# Calculated formation energy and volume per atom of crystals of 5 elements

This table holds formation energy and volume per atom of 14 crystals of 5 elements, all worked out by calculation in VASP 6.6.1 with r2SCAN+rVV10.

```
crystal        structure  formation energy (eV/atom)  volume per atom (Å³)
ZrHfTi2Nb2N6        P3m1                       -1.73                 10.74
YScAlInN4           P2/m                       -1.36                 11.65
ZrSi3GeSnN8           Pm                       -0.80                 12.35
H2SeC6S2I2           P-1                        0.22                 17.49
WMo3TeSe3S4           Pm                       -0.81                 20.10
WMoTeSeS2           P3m1                       -0.69                 20.38
WMo3Te3Se3S2          Pm                       -0.59                 21.95
ZnCuAgSiSe4          I-4                       -0.43                 22.33
Ge4TeSeSO             Pm                       -0.34                 22.55
Sn4Te2Se3S2O          Pm                       -0.44                 25.52
Sn4Te2Se3SO2          Pm                       -0.54                 26.31
Ge2Sn2Te2SeS          Pm                       -0.22                 27.55
Bi3SbTe3SeS2          Cm                       -0.31                 30.60
Bi4AsTe2Se2Br         Cm                       -0.32                 31.86
```

The lowest formation energy is that of ZrHfTi2Nb2N6, -1.73 eV/atom. The highest is that of H2SeC6S2I2, 0.22 eV/atom. The volume per atom and the formation energy broadly rise together in this table.

Sn4Te2Se3SO2 and H2SeC6S2I2 are an exception. The volume per atom of Sn4Te2Se3SO2, 26.31 Å³, exceeds that of H2SeC6S2I2, 17.49 Å³, yet the formation energy of Sn4Te2Se3SO2 is lower: -0.54 eV/atom against 0.22 eV/atom. Mean formation energy: -0.41 eV/atom for the 11 crystals that contain selenium, -1.30 eV/atom for the rest. A calculated crystal is not necessarily one that can be made, and some of those here exist only on paper.